I computed mean nearest-neighbour distances for 18 crystals that contain mercury with MACE-MPA-0, using MACE 0.3.16. The results are in the table. The mean atomic mass column comes straight from the formula.

| crystal | mean nearest-neighbour distance (Å) | mean atomic mass (u) |
|---|---|---|
| Eu3LuCd2Hg2 (P-4m2) | 3.30 | 157.1 |
| BaHgTe2 (R-3m) | 3.24 | 148.3 |
| MnCuHg2 (P4/mmm) | 2.83 | 129.9 |
| MnHg (CsCl type) | 2.87 | 127.8 |
| NaCu2AuHg2I8 (F222) | 2.72 | 126.0 |
| KHgI3 (cubic perovskite) | 3.27 | 124.1 |
| Hg2GeSnSb3P (P1) | 2.59 | 123.6 |
| CdHg2S3 (P3m1) | 2.59 | 101.6 |
| MgZnHgSe3 (Cm) | 2.55 | 87.9 |
| Zn2HgSe2S (Imm2) | 2.48 | 86.9 |
| MgZn2HgSe4 (Pmm2) | 2.54 | 83.9 |
| Zn3HgSe2S2 (Amm2) | 2.43 | 77.3 |
| Hf2ZnHgO6 (R-3) | 2.06 | 71.9 |
| CaLi4HgSn2 (R-3m) | 2.85 | 63.2 |
| Mg5HgSe5S (Cm) | 2.58 | 62.4 |
| Li3Hg (Fm-3m) | 2.84 | 55.4 |
| Mg5HgO6 (P2/m) | 2.13 | 34.8 |
| MgHgC2O6 (R-3) | 1.49 | 34.5 |

- The mean nearest-neighbour distance and the mean atomic mass tend to rise together in this table.
- One exception: Li3Hg has a larger mean nearest-neighbour distance than MgZnHgSe3, 2.84 Å against 2.55 Å, but its mean atomic mass is lower, 55.4 u against 87.9 u.
- The mean nearest-neighbour distance ranges from 1.49 Å for MgHgC2O6 to 3.30 Å for Eu3LuCd2Hg2.
- MnHg and Li3Hg have nearly the same mean nearest-neighbour distance, 2.87 Å and 2.84 Å, but clearly different mean atomic masses: 127.8 u and 55.4 u.